Calculated longitudinal speeds of sound of crystals that contain tantalum

Below are the longitudinal speeds of sound of 11 crystals that contain tantalum. They were calculated with r2SCAN. The program was GPAW 26.7.0. The mean atomic mass is fixed by the composition. It was not calculated.

```
crystal    structure  longitudinal speed of sound (km/s)  mean atomic mass (u)
TaB2          P6/mmm                               6.928                    68
Hf3TaC4        Pm-3m                               6.508                    96
TaC      zinc blende                               5.594                    96
TaSi            Cmmm                               5.362                   105
TaP           I4_1md                               5.829                   106
TaFe       CsCl type                               4.817                   118
TaAs       NiAs type                               5.115                   128
TaAs          I4_1md                               5.123                   128
TaNbTe8         P422                               3.147                   129
TaTe4         P4/mcc                               3.035                   138
TaW             Imma                               4.550                   182
```

Where the longitudinal speed of sound is higher, the mean atomic mass is usually lower. TaAs (I4_1md) and TaFe form an exception. TaAs (I4_1md) has the higher longitudinal speed of sound of the two, with 5.123 km/s against 4.817 km/s. Its mean atomic mass, however, is higher, with 128 u against 118 u.